For 13 crystals with the rock-salt structure, the band gaps were calculated with AM05 using Elk, and the results are given below. Relaxed structures from PBEsol served as input for the calculations reported here. Unlike the other columns, the mean atomic mass is determined by the composition alone and does not come from the calculations.

```json
[
  {"crystal": "NaF", "band gap (eV)": 6.3, "mean atomic mass (u)": 21.0},
  {"crystal": "HfC", "band gap (eV)": 0.0, "mean atomic mass (u)": 95.3},
  {"crystal": "AlSb", "band gap (eV)": 0.0, "mean atomic mass (u)": 74.4},
  {"crystal": "LaS", "band gap (eV)": 0.0, "mean atomic mass (u)": 85.5},
  {"crystal": "NaH", "band gap (eV)": 3.7, "mean atomic mass (u)": 12.0},
  {"crystal": "NbN", "band gap (eV)": 0.0, "mean atomic mass (u)": 53.5},
  {"crystal": "KH", "band gap (eV)": 3.4, "mean atomic mass (u)": 20.1},
  {"crystal": "RbH", "band gap (eV)": 2.8, "mean atomic mass (u)": 43.2},
  {"crystal": "SnTe", "band gap (eV)": 0.0, "mean atomic mass (u)": 123.2},
  {"crystal": "TlCl", "band gap (eV)": 2.2, "mean atomic mass (u)": 119.9},
  {"crystal": "NaCl", "band gap (eV)": 5.2, "mean atomic mass (u)": 29.2},
  {"crystal": "LaP", "band gap (eV)": 0.0, "mean atomic mass (u)": 84.9},
  {"crystal": "LiH", "band gap (eV)": 2.7, "mean atomic mass (u)": 4.0}
]
```

The series LiH 2.7 eV, NaH 3.7 eV, KH 3.4 eV, RbH 2.8 eV differs only in one element, taken from successive periods of the same group. The band gap changes direction along the series. For most crystals in the table, a larger band gap is accompanied by a lower mean atomic mass. One deviation is found for NaCl and LiH. The band gap is 5.2 eV for NaCl and 2.7 eV for LiH, while the mean atomic mass is 29.2 u and 4.0 u, so the mean atomic mass of NaCl is higher despite its larger band gap. Of the crystals listed, 3 contain sodium. Their mean band gap is 5.1 eV, against 1.1 eV for the remaining entries.